### Crystals of space group Immm that contain boron: calculated lattice parameter b, minimum optical phonon frequency, lattice parameter c and density of states near the Fermi level

Listed below are the lattice parameter b, minimum optical phonon frequency, lattice parameter c and density of states near the Fermi level of 6 crystals of space group Immm that contain boron. All values were calculated at the PBEsol level, with the unnamed plane-wave code used throughout.

| crystal | b (Å) | min. optical phonon at Γ (cm⁻¹) | c (Å) | DOS within 0.2 eV of the Fermi level (states/eV per atom) |
|---|---|---|---|---|
| WB4 | 4.95 | 312.3 | 5.77 | 0.079 |
| MoB4 | 4.95 | 329.9 | 5.76 | 0.082 |
| LaCr2B6 | 6.56 | 179.6 | 8.36 | 0.435 |
| YCr2B6 | 6.41 | 168.1 | 8.25 | 0.422 |
| CrB4 | 4.71 | 400.9 | 5.46 | 0.101 |
| PdW2B2 | 4.75 | 123.5 | 7.31 | 0.313 |

A tendency is observed for the minimum optical phonon frequency to be lower where the lattice parameter c is larger. A departure from this tendency is seen for LaCr2B6 and PdW2B2. Although the lattice parameter c of LaCr2B6 (8.36 Å) is larger than that of PdW2B2 (7.31 Å), its minimum optical phonon frequency is higher, at 179.6 cm⁻¹ against 123.5 cm⁻¹. Of all entries, CrB4 has the highest minimum optical phonon frequency and PdW2B2 the lowest, with 400.9 cm⁻¹ and 123.5 cm⁻¹ respectively.